# Crystals that contain oxygen: band gap, mean nearest-neighbour distance and maximum zone-centre phonon frequency without LO shift

The table below has 14 crystals that contain oxygen in it. The columns are band gap, mean nearest-neighbour distance and maximum zone-centre phonon frequency without LO shift. None of it is measured. It all comes from PBE runs in the unnamed plane-wave code. One thing about PBE: its band gaps are usually smaller than the measured ones.

\begin{tabular}{lrrr}
\hline
crystal & band gap (eV) & mean nearest-neighbour distance (Å) & max. phonon at Γ, no LO shift (cm⁻¹) \\
\hline
AlGaO3 (C2/m) & 3.148 & 1.820 & 763 \\
Mg5ZnO6 (R3) & 2.820 & 1.990 & 528 \\
MgAl2O4 (Imma) & 4.548 & 1.860 & 735 \\
HfGe3O8 (Immm) & 1.350 & 1.929 & 821 \\
Zr3GeO8 (I4/mmm) & 0.000 & 2.158 & 657 \\
InB3O6 (C2) & 3.241 & 1.453 & 1483 \\
HfSi2O6 (C222) & 4.938 & 1.664 & 1121 \\
ScClO (P4/nmm) & 4.096 & 2.361 & 601 \\
LuYTa2O8 (C2) & 4.131 & 1.969 & 793 \\
YAlO3 (I4/mcm) & 3.711 & 1.979 & 766 \\
LuClO (P4/nmm) & 4.493 & 2.467 & 572 \\
NbAlO4 (Pnc2) & 3.116 & 1.902 & 844 \\
W3MoO12 (P4) & 0.460 & 1.823 & 1031 \\
Li2PdO2 (Immm) & 1.169 & 1.969 & 586 \\
\hline
\end{tabular}

Which crystal has the highest maximum zone-centre phonon frequency without LO shift? That's InB3O6, at 1483 cm⁻¹. The lowest belongs to Mg5ZnO6, at 528 cm⁻¹. Now compare the mean nearest-neighbour distance with the maximum zone-centre phonon frequency without LO shift. A larger mean nearest-neighbour distance mostly comes with a lower maximum zone-centre phonon frequency without LO shift. But look at HfGe3O8 and AlGaO3. HfGe3O8 has the larger mean nearest-neighbour distance, 1.929 Å against 1.820 Å. Yet its maximum zone-centre phonon frequency without LO shift is higher: 821 cm⁻¹ against 763 cm⁻¹.